Crystals that contain tellurium: effective hole mass, formation energy and volume per atom

The 9 crystals that contain tellurium in the following table were each treated with LAK in VASP, and the table shows the calculated effective hole mass, formation energy and volume per atom.

| crystal | structure | hole mass (mₑ) | formation energy (eV/atom) | volume per atom (Å³) |
|---|---|---|---|---|
| WPb2TeO8 | I-4 | 1.6 | -1.77 | 15.71 |
| Sc2TeO2 | I4/mmm | 0.4 | -2.95 | 16.82 |
| Pb2TeO5 | C2/m | 1.5 | -1.34 | 18.01 |
| KTeCN | Pbcm | 1.5 | -0.33 | 26.03 |
| Zn2TeSe | P3m1 | 0.3 | -0.72 | 26.89 |
| Zn2TeSe | P-4m2 | 0.3 | -0.74 | 26.92 |
| Mg4Te3S | Cm | 0.6 | -1.10 | 31.27 |
| Pb4TeSe2S | I4/mmm | 0.2 | -0.65 | 32.14 |
| MgZnTe2 | R3m | 0.3 | -0.78 | 32.40 |

WPb2TeO8 has the largest effective hole mass in the table, at 1.6 mₑ, whereas the smallest effective hole mass belongs to Pb4TeSe2S, at 0.2 mₑ. Crystals with a larger volume per atom tend to have a smaller effective hole mass, although the trend is not perfect. Compare KTeCN with Sc2TeO2: KTeCN has the larger volume per atom (26.03 Å³ against 16.82 Å³) but the larger effective hole mass (1.5 mₑ against 0.4 mₑ). Comparing Mg4Te3S with Zn2TeSe (P3m1) gives another counter-example: the volume per atom of Mg4Te3S is 31.27 Å³ and that of Zn2TeSe (P3m1) is 26.89 Å³, so Mg4Te3S has the larger volume per atom, but its effective hole mass is larger, at 0.6 mₑ against 0.3 mₑ. Averaged over the 3 crystals that contain selenium, the effective hole mass is 0.3 mₑ. The remaining crystals average 1.0 mₑ.